In the unnamed code, we ran r2SCAN+SOC calculations on 13 crystals that contain tin. The table holds the resulting density and mean nearest-neighbour distance. The column with the mean atomic mass was not calculated in the simulations but taken from the formula of each crystal.

<table>
<tr><th>crystal</th><th>structure</th><th>density (g/cm³)</th><th>mean nearest-neighbour distance (Å)</th><th>mean atomic mass (u)</th></tr>
<tr><td>CuAgSn</td><td>R-3m</td><td>8.339</td><td>2.602</td><td>96.71</td></tr>
<tr><td>Ge2SnN4</td><td>Pm</td><td>5.581</td><td>1.875</td><td>45.71</td></tr>
<tr><td>SnPbSe2</td><td>R-3m</td><td>7.122</td><td>3.025</td><td>120.96</td></tr>
<tr><td>Si3Ge4Sn</td><td>P-43m</td><td>4.457</td><td>2.446</td><td>61.69</td></tr>
<tr><td>SiGe4Sn3</td><td>P-43m</td><td>5.247</td><td>2.523</td><td>84.34</td></tr>
<tr><td>BaSrHfSnO6</td><td>Pmmm</td><td>7.339</td><td>2.224</td><td>61.81</td></tr>
<tr><td>HfSnO4</td><td>I4_1/amd</td><td>7.705</td><td>1.961</td><td>60.20</td></tr>
<tr><td>Ag3Sn</td><td>Pmmn</td><td>9.768</td><td>2.953</td><td>110.58</td></tr>
<tr><td>Sn2SeS3</td><td>R-3m</td><td>4.650</td><td>2.603</td><td>68.76</td></tr>
<tr><td>HfSn2</td><td>P6_222</td><td>10.345</td><td>2.995</td><td>138.64</td></tr>
<tr><td>Cu3Sn</td><td>I4/mmm</td><td>9.181</td><td>2.695</td><td>77.34</td></tr>
<tr><td>AgSn</td><td>NiAs type</td><td>8.146</td><td>2.839</td><td>113.29</td></tr>
<tr><td>PbSnS2</td><td>R-3m</td><td>6.368</td><td>2.921</td><td>97.51</td></tr>
</table>

The mean atomic mass and the mean nearest-neighbour distance tend to move together in this table, although not every pair of crystals follows the pattern. CuAgSn and Cu3Sn go against this tendency. The mean atomic mass is 96.71 u for CuAgSn and 77.34 u for Cu3Sn, so it is higher for CuAgSn, but the mean nearest-neighbour distance of CuAgSn is smaller: 2.602 Å compared with 2.695 Å. With 3.025 Å, the mean nearest-neighbour distance of SnPbSe2 is the largest in this table. The mean nearest-neighbour distance of Ge2SnN4, 1.875 Å, is the smallest.